For 6 crystals of space group Pca2_1, the lattice parameter a and density were computed at the PET-OMat-S level with UPET. The table gives the results. Mean atomic masses are taken from the formulas and do not depend on the calculations.

```
crystal  mean atomic mass (u)   a (Å)  density (g/cm³)
ZrSe2                    83.1  6.7194              5.8
HfS2                     80.9  6.3647              6.8
Al2SbAs                  62.7  7.2889              3.9
ZrS2                     51.8  6.4151              4.2
ZrO2                     41.1  5.3155              5.9
TiS2                     37.3  6.0691              3.5
```

Al2SbAs reaches the largest lattice parameter a in the table (7.2889 Å), while ZrO2 has the smallest (5.3155 Å). The table shows a tendency for the mean atomic mass to rise along with the lattice parameter a. An exception appears between Al2SbAs (lattice parameter a 7.2889 Å, mean atomic mass 62.7 u) and ZrSe2 (lattice parameter a 6.7194 Å, mean atomic mass 83.1 u). The lattice parameter a is larger for Al2SbAs, but its mean atomic mass is lower. The series ZrO2 5.3155 Å, ZrS2 6.4151 Å, ZrSe2 6.7194 Å replaces one element by the next heavier one in its group. The lattice parameter a grows each time. With lattice parameters a of 6.3647 Å and 6.4151 Å, HfS2 and ZrS2 are close in lattice parameter a. Their mean atomic masses differ clearly, at 80.9 u and 51.8 u.